The values in the table come from AM05 calculations in Quantum ESPRESSO 7.5 and give the lattice parameter c and band gap of 6 crystals of space group P-3m1 that contain nitrogen.

<table>
<tr><th>crystal</th><th>c (Å)</th><th>band gap (eV)</th></tr>
<tr><td>TiTaN2</td><td>5.553</td><td>0.000</td></tr>
<tr><td>HfTaN2</td><td>5.815</td><td>0.000</td></tr>
<tr><td>TaNbN2</td><td>5.833</td><td>0.000</td></tr>
<tr><td>Sc2AlN3</td><td>7.481</td><td>0.294</td></tr>
<tr><td>Sc2GaN3</td><td>7.496</td><td>0.711</td></tr>
<tr><td>Sc2InN3</td><td>7.772</td><td>0.963</td></tr>
</table>

The lattice parameter c is largest for Sc2InN3, at 7.772 Å, and smallest for TiTaN2, at 5.553 Å. Where the lattice parameter c is larger, the band gap is mostly larger too. Although Sc2AlN3 and Sc2GaN3 share almost the same lattice parameter c (7.481 Å and 7.496 Å), their band gap is clearly different, 0.294 eV and 0.711 eV. AM05 tends to give band gaps below the measured values.